Calculated maximum shift of a host atom, outward shift of the neighbours and defect formation energy of cadmium vacancies

Below you will find 8 cadmium vacancies, together with their maximum shift of a host atom, outward shift of the neighbours and defect formation energy. These numbers were calculated using Quantum ESPRESSO and PBE.

```
crystal	crystal structure	defect	max. shift of a host atom (Å)	mean outward shift of neighbours (Å)	defect formation energy (eV)
CsCdF3	cubic perovskite	Cd vacancy, cell of 39 atoms	0.20	0.2	6.61
Ga2CdO4	spinel	Cd vacancy, cell of 27 atoms	0.09	0.1	5.09
ZnCd2S3	Cmc2_1	Cd vacancy (site 2 of 2), cell of 23 atoms	0.13	-0.1	3.87
CdHgSeS	P3m1	Cd vacancy, cell of 35 atoms	0.21	-0.2	3.18
Cd3Te2Se	P6_3mc	Cd vacancy (next to 4 Te), cell of 35 atoms	0.29	-0.3	2.49
Cd2TeSe	R3m	Cd vacancy (next to 1 Se and 3 Te), cell of 31 atoms	0.26	-0.2	2.45
Cd4Te2SeS	P3m1	Cd vacancy (next to 4 Te), cell of 31 atoms	0.29	-0.3	2.12
CdCuSb	half-Heusler	Cd vacancy, cell of 23 atoms	0.06	-0.1	0.24
```

If we pick out the 4 crystals that contain selenium, their average maximum shift of a host atom is 0.26 Å. For the others, it is 0.12 Å. In most cases, a crystal whose outward shift of the neighbours is larger has a smaller maximum shift of a host atom. Compare the Cd vacancy in CsCdF3 with the Cd vacancy in CdCuSb. Although the Cd vacancy in CsCdF3 has the larger outward shift of the neighbours of the two (0.2 Å and -0.1 Å), its maximum shift of a host atom of 0.20 Å is larger than the 0.06 Å of the Cd vacancy in CdCuSb. The defect energies are for neutral defects, with atoms exchanged with the pure elements.